## Calculated density, formation energy and mean nearest-neighbour distance of crystals that contain carbon

Calculated density, formation energy and mean nearest-neighbour distance for 14 crystals that contain carbon are given in the table. The calculations used r2SCAN as implemented in GPAW 26.7.0. Note that the mean atomic mass column comes from the chemical formula, not from the calculations.

```
crystal	structure	density (g/cm³)	formation energy (eV/atom)	mean nearest-neighbour distance (Å)	mean atomic mass (u)
GePb6C5	Pmm2	9.322	1.2158	2.3340	114.66
Si3GeC4	Cm	3.910	0.6821	1.7645	25.62
GeSn2Pb4C	P3m1	7.597	0.5933	2.5842	143.86
BeSnTeC	I2_12_12_1	5.733	0.4334	2.1593	66.83
Si8Ge3C5	Pm	3.864	0.4198	1.9147	31.41
Si3GeSnC	Cm	4.195	0.3882	2.1370	47.93
NbVC2	P-6	6.379	-0.0909	2.0639	41.97
NbC	zinc blende	6.210	-0.1774	2.0886	52.46
TiWC	Pna2_1	10.795	-0.5491	2.1015	81.24
HfTiWC2	R3m	11.486	-0.7211	2.1720	86.84
Nb5MoC3N3	P3m1	8.200	-0.7989	2.1836	53.21
ZrTa3C4	Cmmm	12.281	-0.8420	2.2396	85.26
Hf2MoCN2	P-3m1	11.968	-1.1000	2.2420	82.16
ZrHfC2	P4/mmm	9.532	-1.1032	2.3387	73.43
```

- The formation energy ranges from −1.1032 eV/atom for ZrHfC2 to 1.2158 eV/atom for GePb6C5.
- Crystals with a higher formation energy tend to have a lower density, although the trend is not strict.
- This does not hold for GePb6C5 and Si3GeSnC. Although the formation energy of GePb6C5 is higher (1.2158 eV/atom compared with 0.3882 eV/atom), its density is higher (9.322 g/cm³ compared with 4.195 g/cm³).
- Of the crystals listed, 5 contain germanium. Their mean formation energy is 0.6598 eV/atom, while the others have a mean of −0.5499 eV/atom.